## Calculated band gap, Young's modulus and volume per atom for crystals of three elements

Each row is one of 13 crystals of three elements, with its calculated band gap, Young's modulus and volume per atom. The method was PBEsol, and the program was VASP 6.6.1.

```
crystal   structure  band gap (eV)  Young's modulus (GPa)  volume per atom (Å³)
IrRuO4         Cmmm          0.000                    275                10.447
KZnSb        P4/nmm          0.000                     35                28.082
BAsC2          Pmm2          0.000                    475                 9.173
WPN            P3m1          0.559                    379                12.168
MgPbSe2        R-3m          0.636                     78                24.341
Al3P2N        I-4m2          0.805                    139                16.433
BaPbSe2      P4/mmm          0.979                     58                31.894
KCu3O2         R-3m          1.253                     19                16.294
KInSe2       I4/mcm          1.667                     34                27.764
Al6MoO12        R-3          2.454                    303                 9.060
SrHBr        P4/nmm          3.445                     57                20.878
Rb4Br3F       Pm-3m          3.974                     20                37.068
CsKCl2       P4/mmm          4.566                     20                36.726
```

Sort the rows by volume per atom, and the Young's modulus mostly falls. Exceptions exist. Take BaPbSe2: its volume per atom, 31.894 Å³, is larger than that of KCu3O2, 16.294 Å³. Yet its Young's modulus, 58 GPa, is higher than that of KCu3O2, 19 GPa. Split the table. The 4 crystals that contain potassium average 27 GPa in Young's modulus, the remaining ones 198 GPa.